CP2K was used with PBE to calculate net spin moments per atom. The calculations cover 16 crystals that contain iron. The table below gives the results. PBEsol was used for an earlier relaxation of the crystal structures. The mean atomic mass is fixed by the composition. The calculations play no part in it.

| crystal | structure | mean atomic mass (u) | net moment per atom (μB) |
|---|---|---|---|
| MnFeRh2 | Heusler | 79.2 | 2.215 |
| FeO | rock salt | 35.9 | 2.000 |
| FeNi | R-3m | 57.3 | 1.604 |
| MnFeNi5Pt | Amm2 | 74.9 | 1.252 |
| Fe2Ni3Ru | P4/mmm | 64.8 | 1.209 |
| Fe2Ni2CuPt3 | Pmmm | 109.7 | 1.085 |
| LiIn3Fe6Sb3 | P-6m2 | 80.9 | 0.982 |
| FeNi2Si | Heusler | 50.3 | 0.786 |
| CaFeF4 | I4/mcm | 28.7 | 0.667 |
| Fe2ReSi | Heusler | 81.5 | 0.667 |
| LaAl2FeO6 | I-42m | 34.5 | 0.500 |
| AlFeBi2O6 | R3 | 59.7 | 0.500 |
| Ba2NbFeO6 | Fm-3m | 51.9 | 0.500 |
| LaFe4Sb12 | Im-3 | 107.3 | 0.056 |
| MnFePt2 | Pmmm | 125.2 | 0.000 |
| Fe2Sn | Cmmm | 76.8 | 0.000 |

In this table, the net spin moment per atom and the mean atomic mass show no clear relation.